**Band gaps of crystals of three elements**

For 15 crystals of three elements I have put together the band gaps below. None of these numbers are measured. They come from WC calculations run in Quantum ESPRESSO 7.5. For the crystal structures, a relaxation with another method, r2SCAN, was done first. I should add that the mean atomic mass was not calculated in the runs. You get it from the formula alone. As a rule, band gaps from WC come out smaller than those from measurements.

\begin{tabular}{lrr}
\hline
crystal & mean atomic mass (u) & band gap (eV) \\
\hline
ScGaO3 (R-3c) & 33 & 3.205 \\
GeSnO4 (P321) & 43 & 2.322 \\
BaTiO3 (cubic perovskite) & 47 & 1.771 \\
Zr3HfO8 (P-4m2) & 48 & 4.094 \\
HfTiO4 (Pmmm) & 48 & 1.925 \\
Ni4SiGe3 (Pm) & 60 & 0.000 \\
In3AsN2 (I-4m2) & 75 & 0.000 \\
Cd6SeS5 (Cm) & 76 & 0.801 \\
Al2GaSb3 (Cc) & 81 & 0.588 \\
Cd4TeS3 (P-43m) & 84 & 0.527 \\
ZrTa3C4 (C2/m) & 85 & 0.000 \\
Pd8SiGe3 (Pmm2) & 91 & 0.000 \\
Hf3AlC2 (P6\_3/mmc) & 98 & 0.000 \\
Bi3As5Te6 (Pm) & 126 & 0.000 \\
CuAu2Sn (Heusler) & 144 & 0.000 \\
\hline
\end{tabular}

The band gap and the mean atomic mass mostly move in opposite directions here, with a larger band gap usually meaning a lower mean atomic mass. Compare Cd4TeS3 with Ni4SiGe3: the band gap is 0.527 eV for Cd4TeS3 and 0.000 eV for Ni4SiGe3, so Cd4TeS3 has the larger band gap. Even so, its mean atomic mass of 84 u is higher than the 60 u of Ni4SiGe3. Among the 5 crystals that contain oxygen, the band gap averages 2.663 eV, while the other crystals average 0.192 eV.